Given below are volume per atom and formation energy of 13 crystals of two elements, as calculated with PET-MAD-S 1.6 using UPET 0.3.1. The mean atomic mass is not a calculated result. It follows from the formula.

```json
[
  {"crystal": "Si2C", "structure": "Imm2", "volume per atom (Å³)": 12.8, "mean atomic mass (u)": 22.73, "formation energy (eV/atom)": 0.058},
  {"crystal": "ReGe2", "structure": "I4/mmm", "volume per atom (Å³)": 14.8, "mean atomic mass (u)": 110.49, "formation energy (eV/atom)": 0.286},
  {"crystal": "WMo2", "structure": "P-3m1", "volume per atom (Å³)": 15.9, "mean atomic mass (u)": 125.25, "formation energy (eV/atom)": -0.001},
  {"crystal": "W3Mo2", "structure": "Fmmm", "volume per atom (Å³)": 15.9, "mean atomic mass (u)": 148.68, "formation energy (eV/atom)": 0.000},
  {"crystal": "Ag2Pd", "structure": "Immm", "volume per atom (Å³)": 16.5, "mean atomic mass (u)": 107.39, "formation energy (eV/atom)": -0.047},
  {"crystal": "ZrGe", "structure": "Cmcm", "volume per atom (Å³)": 18.9, "mean atomic mass (u)": 81.93, "formation energy (eV/atom)": -0.875},
  {"crystal": "Ag3Sb", "structure": "Pmm2", "volume per atom (Å³)": 19.8, "mean atomic mass (u)": 111.34, "formation energy (eV/atom)": 0.116},
  {"crystal": "Ca2C", "structure": "antifluorite", "volume per atom (Å³)": 20.3, "mean atomic mass (u)": 30.72, "formation energy (eV/atom)": 0.209},
  {"crystal": "SiGe4", "structure": "Imm2", "volume per atom (Å³)": 22.3, "mean atomic mass (u)": 63.72, "formation energy (eV/atom)": 0.003},
  {"crystal": "InCd", "structure": "Cmmm", "volume per atom (Å³)": 23.8, "mean atomic mass (u)": 113.61, "formation energy (eV/atom)": 0.020},
  {"crystal": "Si2Sn", "structure": "Imma", "volume per atom (Å³)": 24.6, "mean atomic mass (u)": 58.29, "formation energy (eV/atom)": 0.145},
  {"crystal": "Ge2Sn", "structure": "P-6m2", "volume per atom (Å³)": 27.1, "mean atomic mass (u)": 87.99, "formation energy (eV/atom)": 0.059},
  {"crystal": "GeSn", "structure": "P3m1", "volume per atom (Å³)": 29.3, "mean atomic mass (u)": 95.67, "formation energy (eV/atom)": 0.086}
]
```

The volume per atom and the formation energy appear unrelated here. The largest volume per atom is found for GeSn (29.3 Å³), the smallest for Si2C (12.8 Å³). A mean volume per atom of 27.0 Å³ is found for the 3 crystals that contain tin, against 18.1 Å³ for the rest.